The numbers below are calculated, not measured: electron affinity and minimum direct gap for 16 films that contain nitrogen, obtained with HSE06@PBE in GPAW 26.7.0. The crystal structures were relaxed beforehand with PBE, not with the method used for these values.

| crystal | crystal structure | film | electron affinity (eV) | minimum direct gap (eV) |
|---|---|---|---|---|
| YN(001) | rock salt | 12.3 Å | 2.6 | 1.346 |
| LiZnN(110) | half-Heusler | 10.4 Å | 3.2 | 1.502 |
| TaNO(010) | P2_1/c | 10.1 Å | 2.3 | 1.748 |
| AlIn2N3(100) | – | 10 Å, In at the surface | 4.2 | 1.789 |
| AlGaInN3(11-20) | P3m1 | 6.6 Å | 4.2 | 2.154 |
| Al2GaP2N(100) | I-4m2 | 3.7 Å | 3.3 | 2.281 |
| MgHfN2(110) | I-42d | 8.6 Å | 2.3 | 2.421 |
| Mg2ZnSi3N6(010) | Cm | 4.6 Å | 3.6 | 2.429 |
| MgGeN2(100) | Pna2_1 | 11.1 Å | 3.2 | 2.545 |
| LiYNCl(11-20) | R3m | 3.5 Å | 1.6 | 2.855 |
| Y2Si3N4O3(100) | P-42_1m | 11.5 Å | 2.5 | 2.881 |
| Ga3AlN4(010) | Cm | 8.0 Å | 3.6 | 3.052 |
| Ge2N2O(110) | Imm2 | 8.8 Å | 4.8 | 3.078 |
| Al5P4N(100) | Imm2 | 3.7 Å | 3.5 | 3.290 |
| SiGeN2O(010) | Cc | 8.5 Å | 3.9 | 3.631 |
| AlB2N3(010) | Cm | 5.3 Å | 2.4 | 3.744 |

Of all the entries, LiYNCl(11-20) has the smallest electron affinity (1.6 eV), while Ge2N2O(110) has the largest (4.8 eV). Sorting by electron affinity doesn't put the minimum direct gap values in any recognisable order for this table. The 3 crystals that contain yttrium have a mean electron affinity of 2.2 eV, and the rest have a mean of 3.4 eV.